## A look at density and volume per atom in crystals of two elements

What follows are the calculated density and volume per atom of 18 crystals of two elements. The method was AM05, and the program was SIESTA. No calculation was needed for the mean atomic mass. The chemical formula fixes it.

```
crystal,density (g/cm³),volume per atom (Å³),mean atomic mass (u)
Li2F (CdI2 type),1.48,12.30,10.96
SiO2 (P3_221),2.70,12.32,20.03
Si3N4 (I-43d),3.44,9.68,20.04
SiC (P6_3mc),3.19,10.44,20.05
AlN (P6_3/mmc),3.46,9.83,20.49
V2O5 (P-1),3.24,13.33,25.98
TiO2 (Pbcn),4.33,10.20,26.62
SiGe (P-3m1),3.87,21.60,50.36
YN (P6_3/mmc),5.05,16.91,51.46
TiCu (P4/nmm),6.70,13.80,55.71
LiCd (Fd-3m),5.49,18.06,59.67
Ga2Se3 (Imm2),4.89,25.56,75.27
GeSe (rock salt),5.60,22.49,75.80
NaAg2 (P6/mmm),6.91,19.11,79.58
Au2O3 (Fdd2),11.19,13.11,88.39
CdAu (R-3m),14.24,18.03,154.69
TiAu4 (I4/m),16.80,16.53,167.15
SrAu5 (P6/mmm),14.09,21.07,178.75
```

Ga2Se3 has the largest volume per atom in the table. The smallest belongs to Si3N4. Crystals with a larger volume per atom tend to have a higher mean atomic mass as well. SiGe and Au2O3 go against this tendency. SiGe has the larger volume per atom, 21.60 Å³ against 13.11 Å³. Yet its mean atomic mass is lower, 50.36 u against 88.39 u.